Computed elastic constant C44 and mean nearest-neighbour distance across crystals of space group P4/mmm

The values below are elastic constant C44 and mean nearest-neighbour distance of 8 crystals of space group P4/mmm, computed with PET-OMat-S as implemented in UPET.

```
crystal      C44 (GPa)  mean nearest-neighbour distance (Å)
Mg2ZnPd             53                                 2.78
Al4NiCu3            72                                 2.54
Ti2AlRu             73                                 2.69
Fe5Co2Ni2Pt         98                                 2.48
CeHfN2             102                                 2.40
FeCo6Ni7           114                                 2.44
MnAl2Fe            130                                 2.49
HfTiV2C2N2         167                                 2.08
```

The elastic constant C44 ranges from 53 GPa for Mg2ZnPd to 167 GPa for HfTiV2C2N2. In this table, the elastic constant C44 tends to fall as the mean nearest-neighbour distance rises. The tendency does not hold for MnAl2Fe and CeHfN2. With 2.49 Å against 2.40 Å, MnAl2Fe leads in mean nearest-neighbour distance, while its elastic constant C44 of 130 GPa is higher than the 102 GPa of CeHfN2.